**The degree of spin polarisation near the Fermi level, net spin moment per atom and density of states near the Fermi level of crystals that contain germanium**

In the table that follows, 7 crystals that contain germanium are listed together with their degree of spin polarisation near the Fermi level, net spin moment per atom and density of states near the Fermi level, as calculated with PBEsol in SIESTA. It should be borne in mind that the mean atomic mass is determined by the chemical formula alone and was not calculated.

\begin{tabular}{lrrrrr}
\hline
crystal & structure & degree of spin polarisation (\%) & net moment per atom (μB) & mean atomic mass (u) & DOS within 0.2 eV of the Fermi level (states/eV per atom) \\
\hline
Mn3CdGe2 & P6/mmm & 39 & 1.161 & 70 & 0.65 \\
CrCo2Ge & Heusler & 98 & 0.995 & 61 & 0.62 \\
Mn3Ge2Pb & P6/mmm & 27 & 0.961 & 86 & 0.46 \\
Mn2Cu2GeSb & Pmm2 & 4 & 0.925 & 72 & 0.60 \\
MnAlGe & P4/nmm & 40 & 0.602 & 52 & 0.56 \\
SrFePdGe2 & I-4m2 & 29 & 0.419 & 79 & 0.77 \\
CoCu2GeTe4 & I-42m & 36 & 0.252 & 96 & 0.64 \\
\hline
\end{tabular}

Within this set of crystals, the mean atomic mass shows no evident dependence on the density of states near the Fermi level. At one end of the range lies SrFePdGe2, with a density of states near the Fermi level of 0.77 states/eV per atom, and at the other end lies Mn3Ge2Pb, with a density of states near the Fermi level of 0.46 states/eV per atom. For Mn3CdGe2 and CoCu2GeTe4 the density of states near the Fermi level is practically the same, 0.65 states/eV per atom against 0.64 states/eV per atom. The mean atomic mass, however, is 70 u in the one case and 96 u in the other.